Table of ionisation energy, electron affinity and band gap for a set of films with (001) faces

Here are 7 films with (001) faces with their ionisation energy, electron affinity and band gap. Every value was computed with PW91, and the runs were done in SIESTA 5.4.2. Structural relaxation was done in a separate step with PBE, ahead of these calculations.

```json
[
  {"crystal": "LiAlO2(001)", "crystal structure": "P4_12_12", "film": "9.4 Å", "ionisation energy (eV)": 6.391, "electron affinity (eV)": 2.6, "band gap (eV)": 3.799},
  {"crystal": "AgReO4(001)", "crystal structure": "I4_1/a", "film": "14.5 Å", "ionisation energy (eV)": 7.408, "electron affinity (eV)": 5.0, "band gap (eV)": 2.439},
  {"crystal": "ScN(001)", "crystal structure": "rock salt", "film": "4.5 Å", "ionisation energy (eV)": 3.131, "electron affinity (eV)": 2.6, "band gap (eV)": 0.491},
  {"crystal": "Nb3N5(001)", "crystal structure": "Cmcm", "film": "5.2 Å", "ionisation energy (eV)": 5.245, "electron affinity (eV)": 4.8, "band gap (eV)": 0.428},
  {"crystal": "Ta3N5(001)", "crystal structure": "Cmcm", "film": "15.5 Å", "ionisation energy (eV)": 4.697, "electron affinity (eV)": 3.5, "band gap (eV)": 1.149},
  {"crystal": "ZnP2O6(001)", "crystal structure": "C2/c", "film": "4.7 Å", "ionisation energy (eV)": 8.101, "electron affinity (eV)": 5.2, "band gap (eV)": 2.883},
  {"crystal": "ZnWO4(001)", "crystal structure": "P2/c", "film": "7.5 Å", "ionisation energy (eV)": 7.377, "electron affinity (eV)": 4.7, "band gap (eV)": 2.699}
]
```

Sorting the table by electron affinity shows that the ionisation energy mostly increases along with it, in the sense that a larger electron affinity tends to go with a higher ionisation energy. Not every crystal fits, though. Ta3N5(001) has an electron affinity of 3.5 eV against 2.6 eV for LiAlO2(001), but its ionisation energy, at 4.697 eV, is lower than the 6.391 eV of LiAlO2(001).